# Maximum atomic spin moment and maximum gap near the Fermi level of point defects in crystals that contain silicon

We calculated the maximum atomic spin moment and maximum gap near the Fermi level of 7 point defects in crystals that contain silicon with TASK, using GPAW, and the results are collected in the table. The crystal structures were relaxed beforehand with r2SCAN.

| crystal | crystal structure | defect | max. spin moment of an atom (μB) | max. gap near the Fermi level (eV) |
|---|---|---|---|---|
| SiS2 | I-42d | Ni-doped, cell of 24 atoms | 1.0 | 2.902 |
| SiGe | zinc blende | Re-doped, cell of 54 atoms | 0.8 | 0.295 |
| SiC | P6_3mc | Re-doped, cell of 32 atoms | 0.8 | 1.197 |
| SiO2 | P4_2/mnm | P-doped, cell of 24 atoms | 0.4 | 3.471 |
| HfSiC2 | R3m | Hf vacancy, cell of 27 atoms | 0.3 | 0.602 |
| SiN2 | Pa-3 | Sb-doped, cell of 24 atoms | 0.3 | 3.203 |
| NaLiSiH6 | F-43m | H vacancy, cell of 35 atoms | 0.2 | 1.736 |

The maximum atomic spin moment and the maximum gap near the Fermi level do not appear to be connected in any evident way here. The largest maximum atomic spin moment in the table belongs to Ni-doped SiS2, at 1.0 μB, and the smallest to the H vacancy in NaLiSiH6, at 0.2 μB.